Minimum direct gap, ionisation energy and electron affinity across films with (100) faces

For 8 films with (100) faces, the minimum direct gap, ionisation energy and electron affinity given here were computed with PBE0, using the unnamed code. The crystal structures used here had been relaxed beforehand with r2SCAN.

\begin{tabular}{lrrrrr}
\hline
crystal & crystal structure & film & minimum direct gap (eV) & ionisation energy (eV) & electron affinity (eV) \\
\hline
FeAs2(100) & Pnnm & 7.9 Å & 0.4 & 5.1 & 4.6 \\
Sr2GaSbO6(100) & I4/m & 11.0 Å & 3.3 & 7.4 & 4.1 \\
MgCdHg3S5(100) & Imm2 & 8.3 Å & 2.7 & 6.7 & 4.0 \\
In3AsP2(100) & Imm2 & 6.3 Å & 2.3 & 5.9 & 4.0 \\
ZrSO(100) & P4/nmm & 10.7 Å & 3.1 & 6.9 & 3.8 \\
SrBiClO2(100) & Cmcm & 11.4 Å & 3.6 & 7.2 & 3.6 \\
GaAlN2(100) & P-4m2 & 4.7 Å & 3.4 & 6.4 & 3.1 \\
Ga2In3As5(100) & Imm2 & 4.2 Å & 2.8 & 5.9 & 3.1 \\
\hline
\end{tabular}

The largest minimum direct gap in the set belongs to SrBiClO2(100) (3.6 eV), and the smallest belongs to FeAs2(100) (0.4 eV). Sorting the table by minimum direct gap shows the ionisation energy changing in the same direction in most cases, if not in all. Compare GaAlN2(100) with ZrSO(100). The former has the larger minimum direct gap, 3.4 eV against 3.1 eV, but its ionisation energy is lower, 6.4 eV against 6.9 eV. Averaged over the 3 crystals that contain arsenic, the minimum direct gap is 1.8 eV, against 3.2 eV for the rest.